### Crystals of space group P3m1, band gaps

The table lists band gaps for 8 crystals of space group P3m1, calculated with SCAN in VASP 6.6.1. Before these calculations, all structures had been relaxed with PBEsol. Mean atomic masses are taken from the formulas, not from the calculations.

| crystal | mean atomic mass (u) | band gap (eV) |
|---|---|---|
| Si2Sn3Pb3 | 129.2 | 0.000 |
| ScAuSe2 | 100.0 | 0.000 |
| Si2Sn3C3 | 56.0 | 0.000 |
| HfTiCrN3 | 53.4 | 0.000 |
| Al2SbP | 51.7 | 0.634 |
| Ga2InN3 | 49.4 | 0.718 |
| In2BN3 | 47.1 | 0.579 |
| Mg2ZnCdO4 | 36.3 | 1.369 |

Crystals with a larger band gap mostly have a lower mean atomic mass. One exception: Al2SbP, with band gap 0.634 eV, has a mean atomic mass of 51.7 u, while In2BN3, with band gap 0.579 eV, has 47.1 u. So Al2SbP has the larger band gap but its mean atomic mass is higher.